### Formation energy, band gap on the k-point mesh, volume per atom and net spin moment per atom of crystals that contain nickel from calculation

We calculated the formation energy, band gap on the k-point mesh, volume per atom and net spin moment per atom of 10 crystals that contain nickel with PBE+U in VASP. The results are collected in the table. Zero stands for any gap under 0.1 eV.

\begin{tabular}{lrrrr}
\hline
crystal & formation energy (eV/atom) & gap on the k-point mesh (eV) & volume per atom (Å³) & net moment per atom (μB) \\
\hline
ZrTlNiF7 (Cmcm) & -3.18 & 4.59 & 15.1 & 0.200 \\
Na2NiSiO4 (Pc) & -2.30 & 3.17 & 13.0 & 0.250 \\
Rb6NiGe2O8 (P-1) & -1.89 & 2.31 & 21.0 & 0.118 \\
Sc2MnNiO6 (P2\_1/c) & -2.77 & 1.90 & 10.2 & 0.500 \\
Cs2Ni6O7 (Pnnm) & -1.08 & 1.78 & 13.8 & 0.000 \\
Li5Ti2Ni5O12 (C2) & -2.14 & 0.57 & 9.0 & 0.042 \\
Li4Cr3NiO8 (C2/m) & -2.19 & 0.55 & 9.1 & 0.625 \\
Mg4Ni6SbO12 (P1) & -1.28 & 0.41 & 15.9 & 0.043 \\
CaCr3Ni4O12 (Im-3) & -1.56 & 0.00 & 10.0 & 0.600 \\
Gd2Ni21C6 (Fm-3m) & 0.07 & 0.00 & 10.2 & 0.472 \\
\hline
\end{tabular}

Crystals with a higher formation energy mostly have a smaller band gap on the k-point mesh. Rb6NiGe2O8 does not follow this tendency: its formation energy is higher than that of Li4Cr3NiO8 (-1.89 eV/atom compared with -2.19 eV/atom), yet its band gap on the k-point mesh is larger (2.31 eV compared with 0.55 eV). The comparison of Cs2Ni6O7 with CaCr3Ni4O12 likewise departs from the trend: with a higher formation energy of -1.08 eV/atom against -1.56 eV/atom, Cs2Ni6O7 still has a larger band gap on the k-point mesh, 1.78 eV compared with 0.00 eV.